### Calculated volume per atom and density of elemental crystals

Below we give the volume per atom and density for 9 elemental crystals, as calculated with PET-OMat-S in UPET.

```json
[
  {"crystal": "Hf (bcc)", "volume per atom (Å³)": 22.2, "density (g/cm³)": 13.340},
  {"crystal": "Sb (I4_1/amd)", "volume per atom (Å³)": 29.5, "density (g/cm³)": 6.861},
  {"crystal": "W (fcc)", "volume per atom (Å³)": 16.5, "density (g/cm³)": 18.532},
  {"crystal": "Pt (P6_3/mmc)", "volume per atom (Å³)": 15.7, "density (g/cm³)": 20.688},
  {"crystal": "Zr (bcc)", "volume per atom (Å³)": 22.8, "density (g/cm³)": 6.647},
  {"crystal": "Ge (diamond)", "volume per atom (Å³)": 24.0, "density (g/cm³)": 5.027},
  {"crystal": "Ir (P6_3/mmc)", "volume per atom (Å³)": 14.5, "density (g/cm³)": 21.939},
  {"crystal": "As (R-3m)", "volume per atom (Å³)": 22.6, "density (g/cm³)": 5.513},
  {"crystal": "Nb (fcc)", "volume per atom (Å³)": 18.9, "density (g/cm³)": 8.143}
]
```

A larger volume per atom mostly goes with a lower density in this set. Compared with As, Sb has a larger volume per atom (29.5 Å³ against 22.6 Å³), yet a higher density (6.861 g/cm³ against 5.513 g/cm³), contrary to the trend. Heavier atoms explain why Sb is denser than As even with more volume per atom. Its mean atomic mass of 121.8 u exceeds the 74.9 u of As, and density depends on mean atomic mass divided by volume per atom. The density separates Hf (13.340 g/cm³) from As (5.513 g/cm³), even though their volume per atom nearly matches (22.2 Å³ and 22.6 Å³).